**Longitudinal speed of sound and static permittivity of crystals that contain gallium from calculation**

Covered here: 13 crystals that contain gallium, each with its longitudinal speed of sound and static permittivity as calculated by PBEsol in the unnamed plane-wave code.

```
crystal             longitudinal speed of sound (km/s)  static relative permittivity
Sc3Ga2InN6 (C2/m)                                7.623                          54.6
YGaN2 (R-3m)                                     6.149                          51.3
Sc5GaN6 (P-6m2)                                  8.035                          31.0
YGaN2 (P3m1)                                     5.804                          13.6
Al3Ga3As4P2 (P1)                                 5.705                          12.8
AlGa2AsP2 (C222_1)                               5.991                          12.6
Al2Ga2InP5 (Imm2)                                6.244                          12.0
Al5GaAs3P3 (Cm)                                  6.380                          11.5
MgGa2Te2Se2 (C2)                                 3.392                          11.1
AlGaCdSe4 (I-4)                                  3.601                          10.2
MgGa2Se4 (I-4)                                   3.659                           9.8
Ga3InTe2S4 (Cm)                                  3.237                           9.7
Li2Ga2SeS3 (C2)                                  4.647                           8.1
```

Sc3Ga2InN6 has the highest static permittivity in the table, at 54.6, and Li2Ga2SeS3 the lowest, at 8.1. Longitudinal speed of sound and static permittivity tend to rise together here: where the longitudinal speed of sound is higher, the static permittivity is usually higher too. Consider Al5GaAs3P3 and YGaN2 (P3m1). Although the longitudinal speed of sound of Al5GaAs3P3 is higher (6.380 km/s against 5.804 km/s), its static permittivity is lower: 11.5 against 13.6.